Calculated Debye temperature, density, Poisson's ratio and linear thermal expansion coefficient at 300 K of crystals that contain magnesium

The table below lists the Debye temperature, density, Poisson's ratio and linear thermal expansion coefficient at 300 K of 9 crystals that contain magnesium, as calculated with PBEsol in VASP.

```
crystal      structure  elastic Debye temperature (K)  density (g/cm³)  Poisson's ratio  linear thermal expansion at 300 K (×10⁻⁶/K)
Mg2SnS3          P-3m1                          402.3            3.716           0.2664                                        16.90
Y3Mg2Tl          P-3m1                          252.2            5.496           0.2697                                        13.71
Li2MgZnAs2       P-4m2                          401.6            3.853           0.2046                                        16.06
Mg4Cu4Sn3Sb      P-43m                          317.7            5.918           0.2730                                        15.60
MgZnSe2             Cm                          246.3            4.235           0.3440                                         4.95
MgH2            rutile                          726.6            1.456           0.2405                                         4.75
LiMg         CsCl type                          443.8            1.306           0.2301                                        29.75
MgS           wurtzite                          347.5            2.078           0.3612                                         3.88
MgTe2             Pa-3                          225.3            5.414           0.2671                                        13.12
```

On the whole, where the density was higher, the Debye temperature was lower. One exception was Mg4Cu4Sn3Sb, whose density of 5.918 g/cm³ was higher than the 4.235 g/cm³ of MgZnSe2, while its Debye temperature, 317.7 K, was higher than that of MgZnSe2, 246.3 K. The highest density in the table was that of Mg4Cu4Sn3Sb (5.918 g/cm³), and the lowest was that of LiMg (1.306 g/cm³).